Calculated ionisation energy, minimum direct gap and electron affinity of films that contain tellurium

HSE06@PBE calculations performed in GPAW 26.7.0 provide the ionisation energy, minimum direct gap and electron affinity of the 12 films that contain tellurium collected here. The calculations were performed on structures relaxed beforehand with PBEsol.

```
crystal            crystal structure    film  ionisation energy (eV)  minimum direct gap (eV)  electron affinity (eV)
Na2Li2TeSe(11-20)                R3m   9.4 Å                    4.96                      3.0                     2.0
SrTe(110)                  rock salt  11.7 Å                    4.49                      2.2                     2.3
Y2TeO6(10-11)                    R-3   9.8 Å                    7.33                      4.8                     2.6
Mg3Te2S(11-20)                  P3m1   6.5 Å                    6.15                      3.2                     3.0
MgTe(10-10)                 wurtzite   7.9 Å                    6.36                      3.3                     3.1
MgCdTe2(11-20)                  P3m1  11.4 Å                    6.01                      2.7                     3.3
LiSbTe2(11-20)                 P-3m1   4.3 Å                    4.81                      1.7                     3.4
CdTe(110)                zinc blende  11.5 Å                    5.63                      2.0                     3.6
GeSnTeS(11-20)                   R3m   4.1 Å                    5.17                      1.9                     3.6
Cs2TeI6(111)                   Fm-3m   6.7 Å                    6.16                      2.4                     3.9
GaTlTe2(101)                  I4/mcm  10.5 Å                    4.91                      1.4                     4.0
Ge2TeS(010)                       Cm   6.0 Å                    4.99                      1.1                     4.0
```

A larger electron affinity is, for most entries, accompanied by a smaller minimum direct gap. Compared with SrTe(110), MgTe(10-10) combines a larger electron affinity (3.1 eV versus 2.3 eV) with a larger minimum direct gap (3.3 eV versus 2.2 eV), contrary to the tendency stated above. Likewise, Cs2TeI6(111) combines a larger electron affinity than LiSbTe2(11-20) (3.9 eV versus 3.4 eV) with a larger minimum direct gap (2.4 eV versus 1.7 eV).